Crystals of space group C2/m: band gaps

The following table contains band gaps for 9 crystals of space group C2/m. The values were calculated with VASP at the G0W0@PBE level. The geometries used here had been relaxed with PBE. No calculation is required for the mean atomic mass, which is determined by the formula.

```
crystal,mean atomic mass (u),band gap (eV)
Li2P3,21.36,1.513
ZrTi3O8,30.23,3.140
Ba2TaBiO6,76.06,3.442
ZrHfTi2O8,41.12,3.582
Li6Br3N,29.54,3.845
Ba2LaNbO6,60.25,4.434
In2Si2O7,36.16,4.670
MgSiO3,20.08,7.186
Sc2Si2O7,23.46,7.197
```

The mean atomic mass and the band gap do not appear to be related in any clear way here. The 3 crystals that contain silicon have a mean band gap of 6.351 eV, the others one of 3.326 eV.